Results for crystals of space group Pmmn: Poisson's ratio, longitudinal speed of sound, transverse speed of sound and formation energy

Below are Poisson's ratio, longitudinal speed of sound, transverse speed of sound and formation energy for 10 crystals of space group Pmmn. These are calculated values, obtained with PBEsol in the unnamed code.

| crystal | Poisson's ratio | longitudinal speed of sound (km/s) | transverse speed of sound (km/s) | formation energy (eV/atom) |
|---|---|---|---|---|
| RbV2O5 | 0.2481 | 4.66 | 2.7 | −2.41 |
| VPdPt | 0.3053 | 5.35 | 2.8 | −0.45 |
| CuIr | 0.3294 | 4.77 | 2.4 | 0.13 |
| ZrHfO4 | 0.3390 | 5.88 | 2.9 | −3.51 |
| LiAgCl2 | 0.3663 | 3.80 | 1.7 | −1.14 |
| Ta2O5 | 0.3748 | 6.22 | 2.8 | −2.88 |
| NiPtGe | 0.3777 | 4.51 | 2.0 | −0.31 |
| Ag2SiO3 | 0.3795 | 4.93 | 2.2 | −1.31 |
| CuAg | 0.3827 | 4.27 | 1.9 | 0.13 |
| Nb2Se5 | 0.4059 | 2.73 | 1.1 | −0.39 |

The Poisson's ratio ranges from 0.2481 for RbV2O5 to 0.4059 for Nb2Se5. In most cases, the crystal with the higher transverse speed of sound has the lower Poisson's ratio. ZrHfO4 and RbV2O5 go against this tendency. ZrHfO4 has the higher transverse speed of sound of the two (2.9 km/s against 2.7 km/s). Yet its Poisson's ratio is higher: 0.3390 against 0.2481.